I used VASP 6.6.1 with PBE to calculate the maximum gap near the Fermi level and change in volume per atom of 8 point defects in crystals that contain oxygen, and the table lists the results.

```
crystal    crystal structure                      defect  max. gap near the Fermi level (eV)  change in volume (%)
AlGaIn2O6              P-6m2  Sn-doped, cell of 30 atoms                               1.359                   1.3
BaTiAl2O6                R-3  Ge-doped, cell of 40 atoms                               3.038                   1.1
HfGeO4                I4_1/a  Al-doped, cell of 24 atoms                               4.073                  -0.2
Zr3HfO8                I-42m                    8.33% Bi                               2.998                   1.6
ZnAl4CdO8              F-43m  Ga-doped, cell of 56 atoms                               3.074                  -0.8
CsLiTeO4                 I-4  Mo-doped, cell of 28 atoms                               2.964                  -0.2
ScZnInO4                 R3m  Pb-doped, cell of 28 atoms                               0.647                   3.4
ZrTiO4                 I-4m2  Sb-doped, cell of 30 atoms                               2.317                   2.7
```

The table shows a general trend of smaller changes in volume per atom in crystals with larger maximum gaps near the Fermi level. Ge-doped BaTiAl2O6 does not fit this tendency: its maximum gap near the Fermi level is larger than that of Mo-doped CsLiTeO4 (3.038 eV against 2.964 eV), yet its change in volume per atom is larger (1.1 % against -0.2 %). Although the maximum gap near the Fermi level is almost equal for Ge-doped BaTiAl2O6 (3.038 eV) and Ga-doped ZnAl4CdO8 (3.074 eV), the change in volume per atom is 1.1 % for Ge-doped BaTiAl2O6 and -0.8 % for Ga-doped ZnAl4CdO8.